Collected below are the band gap, volume per atom and density of 18 crystals of space group I4_1/amd, obtained from PBE calculations carried out with CP2K. Only the mean atomic mass is independent of the calculations. It is obtained from the formula of each crystal.

| crystal | band gap (eV) | mean atomic mass (u) | volume per atom (Å³) | density (g/cm³) |
|---|---|---|---|---|
| ScPO4 | 4.421 | 23.3 | 10.816 | 3.58 |
| BaLi4N2 | 0.743 | 27.6 | 15.498 | 2.96 |
| Si | 0.000 | 28.1 | 15.196 | 3.07 |
| NaMo2O4 | 0.000 | 39.8 | 11.900 | 5.56 |
| ZrO2 | 3.874 | 41.1 | 14.722 | 4.63 |
| TiNbN2 | 0.000 | 42.2 | 10.304 | 6.80 |
| TcO2 | 0.000 | 43.0 | 12.670 | 5.68 |
| SrSi2 | 0.000 | 47.9 | 22.896 | 3.48 |
| NaLaO2 | 3.068 | 48.5 | 16.840 | 4.78 |
| LuNbO4 | 3.975 | 55.3 | 14.383 | 6.39 |
| HfTiS4 | 1.067 | 59.1 | 22.270 | 4.41 |
| HfSnO4 | 2.419 | 60.2 | 13.230 | 7.56 |
| NiCu | 0.000 | 61.1 | 11.514 | 8.81 |
| Ge | 0.000 | 72.6 | 19.494 | 6.19 |
| LuVSe4 | 0.272 | 90.3 | 27.352 | 5.48 |
| LaGe2 | 0.000 | 94.7 | 24.899 | 6.32 |
| CsReSe4 | 0.620 | 105.8 | 42.026 | 4.18 |
| Sn | 0.000 | 118.7 | 29.165 | 6.76 |

Within this set, CsReSe4 shows the largest volume per atom and TiNbN2 the smallest. The table shows a general tendency for the mean atomic mass to rise with the volume per atom, even if individual crystals depart from it. A comparison of BaLi4N2 with NiCu runs the other way. With 15.498 Å³ against 11.514 Å³, the volume per atom of BaLi4N2 is larger, while its mean atomic mass, 27.6 u against 61.1 u, is lower.